Listed: density of states near the Fermi level and Fermi velocity of 11 crystals that contain niobium, computed with WC in GPAW 26.7.0. The crystal structures had been relaxed with a different method, PBEsol, before these calculations. The mean atomic mass is not a calculated result. It follows from the formula.

| crystal | DOS within 0.2 eV of the Fermi level (states/eV per atom) | mean Fermi velocity (×10⁵ m/s) | mean atomic mass (u) |
|---|---|---|---|
| TaNbC2 (P-6m2) | 0.45 | 5.878 | 74.47 |
| NbMo3 (Cmmm) | 0.50 | 7.163 | 95.19 |
| NbMoN2 (P-3m1) | 0.39 | 6.047 | 54.22 |
| TaNbN2 (P3m1) | 0.25 | 3.314 | 75.47 |
| NbMnP2 (P-3m1) | 0.56 | 3.295 | 52.45 |
| TaNbW2 (P2/m) | 0.68 | 5.941 | 160.38 |
| TaNbW2 (P4mm) | 0.60 | 7.226 | 160.38 |
| NbCoSb (half-Heusler) | 1.50 | 2.132 | 91.20 |
| NbW3 (Cmmm) | 0.41 | 7.541 | 161.11 |
| NbW2Mo (P4mm) | 0.45 | 7.388 | 139.13 |
| MgNbPBr (Pmm2) | 0.63 | 3.490 | 57.02 |

Where the mean atomic mass is higher, the Fermi velocity is usually higher as well. Against this trend, the Fermi velocity of NbCoSb (2.132 ×10⁵ m/s) is lower than that of NbMoN2 (6.047 ×10⁵ m/s), even though the mean atomic mass of NbCoSb (91.20 u) is higher than that of NbMoN2 (54.22 u). A further exception is found for TaNbW2 (P2/m) and NbMo3: TaNbW2 (P2/m) has the higher mean atomic mass (160.38 u against 95.19 u), yet its Fermi velocity is lower than that of NbMo3 (5.941 ×10⁵ m/s against 7.163 ×10⁵ m/s).